### A table of density and volume per atom for crystals with the cubic perovskite structure

The table lists the calculated density and volume per atom of 11 crystals with the cubic perovskite structure, obtained at the PBE level with the unnamed code. The average atomic mass came from the formula alone, not from the calculations.

```
crystal  density (g/cm³)  volume per atom (Å³)  mean atomic mass (u)
KNbO3                4.6                 13.06                    36
BaAgF3               5.2                 19.20                    60
MgPtS3               4.9                 21.51                    63
HfVS3                5.8                 18.60                    65
CoIrSi3              5.7                 19.70                    67
KSrBr3               2.8                 42.87                    73
MgReSe3              6.1                 24.26                    89
YTaSe3               6.7                 25.13                   101
YTiTe3               5.6                 30.56                   104
WSbSe3               7.4                 24.27                   109
KBaI3                3.0                 60.67                   111
```

- Among these crystals, KBaI3 had the largest volume per atom, at 60.67 Å³, and KNbO3 the smallest, at 13.06 Å³.
- Crystals with a larger volume per atom mostly had a higher mean atomic mass as well.
- Not every pair followed this tendency. KSrBr3 had the larger volume per atom (42.87 Å³ against 24.27 Å³ for WSbSe3), yet its mean atomic mass was lower: 73 u against 109 u.

The volumes from PBE are usually a little larger than measured, so the densities here were likely slightly too low.